### Crystals of the CdI2 type and their calculated mean nearest-neighbour distance and lattice parameter c

Calculations with SevenNet-0 in SevenNet 0.13.0 supply the mean nearest-neighbour distance and lattice parameter c of the 10 crystals of the CdI2 type shown below.

| crystal | mean nearest-neighbour distance (Å) | c (Å) |
|---|---|---|
| Nb2B | 2.270 | 5.0759 |
| PdTe2 | 2.732 | 5.1628 |
| Hf2O | 2.295 | 5.1914 |
| IrTe2 | 2.681 | 5.3797 |
| Sc2C | 2.284 | 5.6504 |
| Al2Ni | 2.476 | 5.9337 |
| Ga2Cu | 2.546 | 5.9591 |
| CoNi2 | 2.481 | 6.1016 |
| Al2Cu | 2.574 | 6.1616 |
| CoCu2 | 2.497 | 6.2868 |

Within this set of crystals, the mean nearest-neighbour distance shows no evident dependence on the lattice parameter c.